Computed Fermi velocity, density and formation energy in crystals of two elements

The table lists the Fermi velocity, density and formation energy of 12 crystals of two elements, calculated with r2SCAN+D3(BJ) in GPAW.

```
crystal	structure	mean Fermi velocity (×10⁵ m/s)	density (g/cm³)	formation energy (eV/atom)
HgI	zinc blende	3.621	5.86	-0.10
BeTe	rock salt	6.903	6.02	0.11
AsS	NiAs type	9.414	4.84	0.29
AlP	rock salt	6.471	3.03	-0.40
NbTe2	CdI2 type	4.583	7.25	-0.51
TaSe2	R3m	2.761	8.53	-0.94
Sr2N	R-3m	5.051	3.58	-0.71
HgI	rock salt	6.877	8.15	-0.30
AuCl	I4/mmm	5.639	9.06	0.00
AlSb	I-4m2	12.211	5.43	0.10
Ca2N	R-3m	5.094	2.21	-0.91
GaTe	zinc blende	4.344	4.79	-0.01
```

Among these crystals, the formation energy is highest for AsS and lowest for TaSe2, at 0.29 eV/atom and -0.94 eV/atom respectively. The Fermi velocity generally follows the formation energy. A higher formation energy usually comes with a higher Fermi velocity, though not in every case. The trend does not hold everywhere. Compared with Ca2N, HgI (zinc blende) has a higher formation energy (-0.10 eV/atom against -0.91 eV/atom), but its Fermi velocity is lower (3.621 ×10⁵ m/s against 5.094 ×10⁵ m/s).